The table lists 11 point defects in crystals that contain selenium. For each one it gives the density of states near the Fermi level, change in volume per atom and distance to the site's neighbours. All values were calculated with rev-vdW-DF2 in Quantum ESPRESSO.

```
crystal,crystal structure,defect,DOS within 0.4 eV of the Fermi level (states/eV per atom),change in volume (%),mean distance to neighbours (Å)
TaWSe4,P-6m2,"25% As, +0.5% biaxial strain in the (0001) plane",0.629,-5.256,2.53
TaWTe2Se2,P3m1,"Cl-doped, cell of 24 atoms",0.492,-1.913,2.52
NbWSe3S,P3m1,16.7% As,0.610,-0.743,2.57
Ta3MoSe8,Cm,6.25% P,0.597,-0.556,2.45
TiMoSe4,P-6m2,25% Nb,0.371,0.113,2.58
TiPbSe3,R3m,25% Nb,0.493,0.292,2.63
ZrHf2TiSe8,P-3m1,3.12% Bi,0.282,0.402,3.06
TiSn2Se3S3,P3m1,25% Bi,0.276,1.287,2.80
Pt3Se5S,P3m1,20% Sb,0.307,1.406,2.63
PdSe2,Pa-3,12.5% Sb,0.547,2.057,2.64
TiWSe4,P-6m2,"Sc-doped, cell of 24 atoms",0.525,2.227,2.65
```

ZrHf2TiSe8 with 3.12% Bi has the largest distance to the site's neighbours in the table, at 3.06 Å. Ta3MoSe8 with 6.25% P has the smallest, at 2.45 Å. In most cases, the crystal with the larger change in volume per atom also has the larger distance to the site's neighbours.

Not every crystal fits. PdSe2 with 12.5% Sb has a larger change in volume per atom than ZrHf2TiSe8 with 3.12% Bi, 2.057 % against 0.402 %. Yet its distance to the site's neighbours is smaller, 2.64 Å against 3.06 Å. Ta3MoSe8 with 6.25% P and TaWSe4 with 25% As also go against the trend. Ta3MoSe8 with 6.25% P has the larger change in volume per atom, -0.556 % against -5.256 %. Yet its distance to the site's neighbours is smaller, at 2.45 Å against 2.53 Å.